Crystals of three elements and their Debye temperature, maximum zone-centre phonon frequency without LO shift, longitudinal speed of sound and Poisson's ratio

So far, 19 crystals of three elements have been calculated with HSE06 in the unnamed plane-wave code, and their Debye temperature, maximum zone-centre phonon frequency without LO shift, longitudinal speed of sound and Poisson's ratio are listed in the table.

| crystal | elastic Debye temperature (K) | max. phonon at Γ, no LO shift (cm⁻¹) | longitudinal speed of sound (km/s) | Poisson's ratio |
|---|---|---|---|---|
| Ta6RhIr (Pm-3) | 364 | 283.66 | 5.1 | 0.274 |
| Zr2N2O (I4/mmm) | 410 | 758.20 | 7.2 | 0.377 |
| VCo2Si2 (I4/mmm) | 556 | 587.18 | 7.3 | 0.313 |
| SrPbO3 (cubic perovskite) | 411 | 638.40 | 5.5 | 0.275 |
| TaCrN (P4/nmm) | 604 | 611.44 | 7.0 | 0.243 |
| Al4Ni3Rh (P4/mmm) | 456 | 400.24 | 6.4 | 0.340 |
| LuSiO (R-3m) | 408 | 475.30 | 5.4 | 0.241 |
| TiAl5Rh (P4/mmm) | 544 | 362.43 | 7.2 | 0.255 |
| Y3Mg2Zn (P-3m1) | 316 | 236.17 | 4.8 | 0.222 |
| ZrTa3C4 (Pmmm) | 635 | 695.98 | 7.1 | 0.207 |
| Sc3ZnO (Pm-3m) | 569 | 495.16 | 7.1 | 0.186 |
| TaAlCu2 (P4/mmm) | 385 | 281.89 | 5.1 | 0.284 |
| NbAl5Ir2 (I4/mmm) | 486 | 395.36 | 6.1 | 0.229 |
| Ta6As5P (P-62m) | 409 | 361.73 | 5.4 | 0.240 |
| LuTaN2 (P6_3/mmc) | 557 | 695.83 | 6.3 | 0.208 |
| TaAl10W (P312) | 554 | 401.05 | 6.8 | 0.190 |
| BaMgGa3 (I-4m2) | 299 | 227.73 | 4.2 | 0.189 |
| MgHfN2 (P3m1) | 454 | 696.54 | 6.1 | 0.318 |
| Al3Rh2Ru (P4/mmm) | 555 | 404.70 | 6.9 | 0.256 |

Looking across the table, Debye temperature and longitudinal speed of sound tend to rise together, although the trend is not strict. For LuTaN2 and Zr2N2O, things go the other way: LuTaN2 leads in Debye temperature with 557 K against 410 K, but its longitudinal speed of sound is lower, at 6.3 km/s compared with 7.2 km/s. The 3 crystals that contain magnesium have a mean longitudinal speed of sound of 5.0 km/s, and the others one of 6.4 km/s. With almost equal Debye temperatures, 410 K for Zr2N2O and 408 K for LuSiO, the two still differ in longitudinal speed of sound: 7.2 km/s against 5.4 km/s.